## Table of elastic constant C33, shear modulus, lattice thermal conductivity at 300 K and elastic constant C12 for crystals that contain gallium

Each row gives elastic constant C33, shear modulus, lattice thermal conductivity at 300 K and elastic constant C12 for one of 6 crystals that contain gallium. The numbers were calculated with PBEsol, using VASP.

| crystal | structure | C33 (GPa) | shear modulus (GPa) | lattice thermal conductivity at 300 K (W/(m K)) | C12 (GPa) |
|---|---|---|---|---|---|
| Ga2InSb2As | I-4m2 | 79 | 27 | 8.97 | 25.76 |
| Al3GaInSb5 | R3m | 99 | 27 | 12.88 | 32.29 |
| AlGaAg2O4 | P-3m1 | 468 | 56 | 27.11 | 88.19 |
| Ga3InP4 | P-4m2 | 124 | 46 | 43.28 | 29.81 |
| AlGa2P3 | P3m1 | 171 | 50 | 49.77 | 52.09 |
| ScAlGa2N4 | P-4m2 | 243 | 70 | 59.83 | 59.27 |

Among the entries, 3 contain indium. Their shear modulus averages 33 GPa, while the other crystals average 59 GPa. On the whole, the elastic constant C33 is higher in crystals whose shear modulus is higher. The tendency does not hold for ScAlGa2N4 compared with AlGaAg2O4. ScAlGa2N4 has the higher shear modulus, 70 GPa against 56 GPa. Its elastic constant C33 of 243 GPa is still lower than the 468 GPa of AlGaAg2O4.